For 10 crystals that contain oxygen, the mean nearest-neighbour distance and density were calculated with CHGNet 0.3.0 using the chgnet package, and the results are collected in the table below. The mean atomic mass listed in the table is not a result of the calculations but follows directly from the chemical formula.

```json
[
  {"crystal": "ZrHfO4", "structure": "P2_1", "mean atomic mass (u)": 55.62, "mean nearest-neighbour distance (Å)": 2.08, "density (g/cm³)": 8.01},
  {"crystal": "Ni2CuO3", "structure": "P-3m1", "mean atomic mass (u)": 38.15, "mean nearest-neighbour distance (Å)": 2.11, "density (g/cm³)": 6.66},
  {"crystal": "Ni3TeO6", "structure": "R3", "mean atomic mass (u)": 39.97, "mean nearest-neighbour distance (Å)": 1.99, "density (g/cm³)": 6.17},
  {"crystal": "AlAgO2", "structure": "P6_3/mmc", "mean atomic mass (u)": 41.71, "mean nearest-neighbour distance (Å)": 1.99, "density (g/cm³)": 6.07},
  {"crystal": "ZrO2", "structure": "P4_2/nmc", "mean atomic mass (u)": 41.07, "mean nearest-neighbour distance (Å)": 2.10, "density (g/cm³)": 5.83},
  {"crystal": "SbO2F", "structure": "P4/mmm", "mean atomic mass (u)": 43.19, "mean nearest-neighbour distance (Å)": 1.96, "density (g/cm³)": 4.64},
  {"crystal": "Ca3WO6", "structure": "R-3", "mean atomic mass (u)": 40.01, "mean nearest-neighbour distance (Å)": 2.07, "density (g/cm³)": 4.60},
  {"crystal": "Mg2As2O7", "structure": "C2/m", "mean atomic mass (u)": 28.22, "mean nearest-neighbour distance (Å)": 1.78, "density (g/cm³)": 3.80},
  {"crystal": "LiSiNO", "structure": "Pca2_1", "mean atomic mass (u)": 16.26, "mean nearest-neighbour distance (Å)": 1.73, "density (g/cm³)": 2.70},
  {"crystal": "SiGeO4", "structure": "P321", "mean atomic mass (u)": 27.45, "mean nearest-neighbour distance (Å)": 1.67, "density (g/cm³)": 2.67}
]
```

In most cases, a higher density is accompanied by a larger mean nearest-neighbour distance. Compared with ZrO2, Ni3TeO6 has the higher density (6.17 g/cm³ against 5.83 g/cm³) and nevertheless the smaller mean nearest-neighbour distance (1.99 Å against 2.10 Å), contrary to the tendency. Of the crystals in the table, Ni2CuO3 has the largest mean nearest-neighbour distance (2.11 Å) and SiGeO4 the smallest (1.67 Å).